**Crystals that contain tungsten: formation energies**

For 13 crystals that contain tungsten we tabulate the formation energies. These are computed results, obtained with PBEsol using Quantum ESPRESSO. The mean atomic mass is simply read off from the formula of each crystal, not obtained from the calculations.

| crystal | structure | formation energy (eV/atom) | mean atomic mass (u) |
|---|---|---|---|
| W2N | I4_1/amd | −0.239 | 127.2 |
| CrW2O9 | P4/mmm | −1.838 | 47.0 |
| Ta2W2CN3 | Cm | −0.380 | 98.0 |
| TiWO4 | Pmma | −2.468 | 49.3 |
| WMo2Si6 | Immm | −0.552 | 60.5 |
| VW2SiGe5 | Cm | −0.160 | 90.0 |
| VW2N3 | Immm | −0.400 | 76.8 |
| ReWMo2O12 | I4mm | −1.967 | 47.1 |
| NbWO4 | Cmmm | −2.261 | 56.8 |
| NbReW | Cmme | −0.055 | 154.3 |
| Ta3WC4 | R-3m | −0.477 | 96.8 |
| WO3 | P-42_1m | −2.187 | 58.0 |
| AlW | Cmmm | 0.019 | 105.4 |

The formation energy ranges from −2.468 eV/atom for TiWO4 up to 0.019 eV/atom for AlW. There is a tendency, rather than a strict rule, for a higher formation energy to accompany a higher mean atomic mass. Compare CrW2O9 with NbWO4. The formation energy is −1.838 eV/atom for CrW2O9 and −2.261 eV/atom for NbWO4, so CrW2O9 has the higher formation energy, but its mean atomic mass is lower: 47.0 u against 56.8 u.